Computed formation energy, net spin moment per atom outside the frozen 4f shells and volume per atom: crystals that contain cobalt

The formation energy, net spin moment per atom outside the frozen 4f shells and volume per atom of 11 crystals that contain cobalt in this table come from PBE calculations in VASP. The atomic mass column is taken from the chemical formula alone.

\begin{tabular}{lrrrr}
\hline
crystal & formation energy (eV/atom) & net moment per atom, without frozen 4f (μB) & mean atomic mass (u) & volume per atom (Å³) \\
\hline
Nd5CoBi9 (P4/n) & -0.48 & 0.089 & 177.4 & 31.23 \\
TbDy2CoAu2 (P2\_1/m) & -0.62 & 0.000 & 156.1 & 22.62 \\
Nd6Co2Sn (Immm) & -0.23 & 0.000 & 122.4 & 27.87 \\
NdHf2Co2Rh3 (Pbam) & -0.42 & 0.000 & 116.0 & 16.87 \\
HoCo4Sn12 (Im-3) & -0.07 & 0.006 & 107.4 & 23.08 \\
TbGa3Co (Pm-3m) & -0.49 & 0.037 & 85.4 & 16.96 \\
Pr2Cr3CoGe4 (P-4m2) & -0.41 & 0.245 & 78.7 & 18.27 \\
PrSmCo17 (R3m) & -0.05 & 1.318 & 68.1 & 12.92 \\
La3PrCo8P8 (P4/mmm) & -1.01 & 0.160 & 63.8 & 15.89 \\
Sm3AlCoS7 (P6\_3) & -1.85 & 0.083 & 63.5 & 21.06 \\
TmCo4B4 (P4\_2/nmc) & -0.52 & 0.000 & 49.8 & 9.58 \\
\hline
\end{tabular}

Crystals with a larger volume per atom mostly have a higher mean atomic mass as well. Compare Sm3AlCoS7 and NdHf2Co2Rh3: the volume per atom is larger for Sm3AlCoS7 (21.06 Å³, against 16.87 Å³), but the mean atomic mass is lower (63.5 u, against 116.0 u). 3 crystals here contain neodymium. Their volume per atom averages 25.32 Å³, against 17.55 Å³ for the others. Volume per atom ranges from 9.58 Å³ for TmCo4B4 to 31.23 Å³ for Nd5CoBi9.

Some of these crystals exist only on paper. Calculations like these do not tell whether all of them can be made.